## Effective electron mass and basal-plane lattice thermal conductivity at 300 K of crystals of space group R3m

The table below lists the effective electron mass and basal-plane lattice thermal conductivity at 300 K of 15 crystals of space group R3m, calculated with r2SCAN in VASP 6.6.1.

\begin{tabular}{lrr}
\hline
crystal & electron mass (mₑ) & basal-plane lattice thermal conductivity at 300 K (W/(m K)) \\
\hline
Al3B2As3P2 & 0.275 & 27.0 \\
Al4CdAs4Te & 0.343 & 16.7 \\
Zn2HgS3 & 0.144 & 2.7 \\
GeTe & 0.190 & 4.1 \\
ZnHgSeS & 0.068 & 2.5 \\
AlInAs2 & 0.076 & 27.5 \\
Al3In2As3P2 & 0.358 & 27.4 \\
AlTlAsP & 0.047 & 20.9 \\
Al4CdAs4S & 0.342 & 25.9 \\
AlGaB2N4 & 0.414 & 23.6 \\
GaAlAs2 & 0.089 & 45.2 \\
InAlSb2 & 0.060 & 19.7 \\
GaAlSb2 & 0.055 & 41.5 \\
Zn2BeS3 & 0.240 & 19.2 \\
Al3Ga2As3P2 & 0.350 & 46.0 \\
\hline
\end{tabular}

Plotting the effective electron mass against the basal-plane lattice thermal conductivity at 300 K for these entries gives no recognizable trend. Reading down the basal-plane lattice thermal conductivity at 300 K column, the highest value is that of Al3Ga2As3P2, 46.0 W/(m K), and the lowest value is that of ZnHgSeS, 2.5 W/(m K).